For 8 crystals of space group P-43m, we calculated density, refractive index and lattice parameter a with r2SCAN+D3(BJ) as implemented in the unnamed code, and the results are collected below.

| crystal | density (g/cm³) | long-wavelength refractive index | a (Å) |
|---|---|---|---|
| CuBC4N4 | 1.913 | 1.772 | 5.370 |
| Na7LiSe4 | 2.747 | 1.891 | 6.638 |
| Na3Li5Se4 | 2.823 | 1.950 | 6.273 |
| ZnBe3Se4 | 4.650 | 2.406 | 5.263 |
| Ag4BrCl3 | 4.732 | 1.922 | 6.007 |
| Ag4Br3Cl | 5.082 | 1.984 | 6.135 |
| Zn3BeSe4 | 5.173 | 2.484 | 5.509 |
| TaCu3Se4 | 6.483 | 2.614 | 5.605 |

Of all entries, TaCu3Se4 has the highest refractive index, at 2.614, and CuBC4N4 the lowest, at 1.772. There is a clear tendency in the table for a higher refractive index to come with a higher density. The tendency does not hold for Na3Li5Se4 and Ag4BrCl3. The refractive index is 1.950 for Na3Li5Se4 and 1.922 for Ag4BrCl3, while the density is 2.823 g/cm³ and 4.732 g/cm³ respectively, so the density of Na3Li5Se4 is lower. Among the crystals that contain selenium, 5 in number, the mean refractive index is 2.269. For the other crystals it is 1.893. For Na3Li5Se4 the refractive index is 1.950, for Ag4BrCl3 it is 1.922, which is nearly the same. The density, however, is 2.823 g/cm³ for Na3Li5Se4 and 4.732 g/cm³ for Ag4BrCl3.